This table gives the band gaps of 7 crystals that contain fluorine as calculated with HISS in the unnamed code. The structures used here had been relaxed beforehand with a different method, r2SCAN. The mean atomic mass is given for reference and is obtained from the formula alone.

```
crystal	structure	mean atomic mass (u)	band gap (eV)
CaF2	fluorite	26	10.603
GaInF6	R-3	37	8.270
Ca4Cl5F3	Pm	33	7.212
Ca2SF2	P-3m1	30	5.256
MoBiF6	R-3	52	4.461
ZrIn2F6	C2/m	48	3.596
NiAuF6	P3	46	0.000
```

No crystal here exceeds CaF2 in band gap, which reaches 10.603 eV, and none falls below NiAuF6, which comes to 0.000 eV. In most pairs of crystals, the one with the higher mean atomic mass has the smaller band gap. GaInF6 and Ca2SF2 go against this tendency: GaInF6 has the higher mean atomic mass (37 u against 30 u), yet its band gap is larger, 8.270 eV against 5.256 eV.